Band gap, surface energy and ionisation energy of films with (001) faces

Listed below are the band gap, surface energy and ionisation energy of 9 films with (001) faces. The values were calculated with VASP at the PBEsol level.

| crystal | crystal structure | film | band gap (eV) | surface energy (J/m²) | ionisation energy (eV) |
|---|---|---|---|---|---|
| BeO(001) | P4_2/mnm | 6.7 Å | 5.3 | 1.92 | 6.9 |
| KCl(001) | rock salt | 15.6 Å | 5.0 | 0.13 | 6.2 |
| HfO2(001) | rutile | 9.6 Å | 4.0 | 1.89 | 6.0 |
| LaTaO4(001) | P2_1/c | 7.6 Å | 4.0 | 0.92 | 5.7 |
| LaScO3(001) | Pnma | 5.6 Å | 3.5 | 1.21 | 5.6 |
| Hg2P3Cl(001) | C2/c | 3.7 Å | 1.9 | 0.39 | 5.3 |
| PdSeS(001) | P2_1/c | 5.8 Å | 0.6 | 0.41 | 5.3 |
| OsS2(001) | Pa-3 | 5.6 Å | 0.6 | 1.60 | 4.9 |
| ScGaN2(001) | Fd-3m | 4.4 Å | 1.5 | 1.02 | 4.2 |

A broad positive correlation between band gap and ionisation energy is observed, with a larger band gap mostly going together with a higher ionisation energy. This tendency is not followed by ScGaN2(001) and PdSeS(001). Although the band gap of ScGaN2(001) is larger (1.5 eV against 0.6 eV), its ionisation energy of 4.2 eV is lower than the 5.3 eV of PdSeS(001). The mean band gap is 4.2 eV for the 4 members that contain oxygen and 1.9 eV for the remainder of the set.